In the table, 9 crystals with the wurtzite structure are listed together with their maximum zone-centre phonon frequency without LO shift, lattice parameter a and band gap, obtained from PBEsol calculations performed in SIESTA.

```
crystal  max. phonon at Γ, no LO shift (cm⁻¹)  a (Å)  band gap (eV)
GaSb                                      226  4.338            0.0
GeSn                                      239  4.343            0.0
InSb                                      181  4.621            0.0
InN                                       549  3.566            0.0
CdO                                       431  3.661            0.0
MgSe                                      288  4.251            2.6
SiGe                                      410  3.925            0.4
InAs                                      218  4.322            0.0
InBi                                      152  4.766            0.0
```

The smallest lattice parameter a was calculated for InN, 3.566 Å, whereas InBi reaches the largest lattice parameter a in the set, 4.766 Å. When the crystals are compared in pairs, the one with the higher maximum zone-centre phonon frequency without LO shift usually has the smaller lattice parameter a. This does not hold for GeSn compared with InAs. With a higher maximum zone-centre phonon frequency without LO shift, 239 cm⁻¹ versus 218 cm⁻¹, GeSn nonetheless has a larger lattice parameter a, 4.343 Å versus 4.322 Å. A steady increase of the lattice parameter a is observed on going down the group in InAs 4.322 Å, InSb 4.621 Å, InBi 4.766 Å.

Band gaps calculated with PBEsol are usually smaller than measured ones.